### Defect formation energy and maximum gap near the Fermi level of carbon vacancies in crystals that contain carbon

The table lists the defect formation energy and maximum gap near the Fermi level of 6 carbon vacancies in crystals that contain carbon, calculated with LDA in VASP.

```
crystal	crystal structure	defect	defect formation energy (eV)	max. gap near the Fermi level (eV)
SiC	zinc blende	C vacancy, cell of 53 atoms	4.3	1.412
Si4SnC5	Cm	C vacancy (site 3 of 5), cell of 29 atoms	4.6	1.136
Al4C3	R-3m	C vacancy (5-fold site), cell of 27 atoms	2.8	1.109
SiSn3C4	P-43m	C vacancy, cell of 31 atoms	1.6	1.094
K2PdC2	P-3m1	C vacancy, cell of 29 atoms	3.6	0.597
TiC	zinc blende	C vacancy, cell of 31 atoms	0.4	0.265
```

The largest maximum gap near the Fermi level was found for the C vacancy in SiC, at 1.412 eV. The smallest maximum gap near the Fermi level belonged to the C vacancy in TiC, at 0.265 eV. As a tendency, the defect formation energy was higher for crystals with a larger maximum gap near the Fermi level. One exception was the C vacancy in SiC: its maximum gap near the Fermi level was larger than that of the C vacancy in Si4SnC5 (1.412 eV against 1.136 eV), yet its defect formation energy was lower (4.3 eV against 4.6 eV). Averaged over the 3 crystals that contain silicon, the maximum gap near the Fermi level was 1.214 eV. For the remaining crystals the mean was 0.657 eV. Each defect was neutral, and its energy was calculated for atoms exchanged with the pure elements.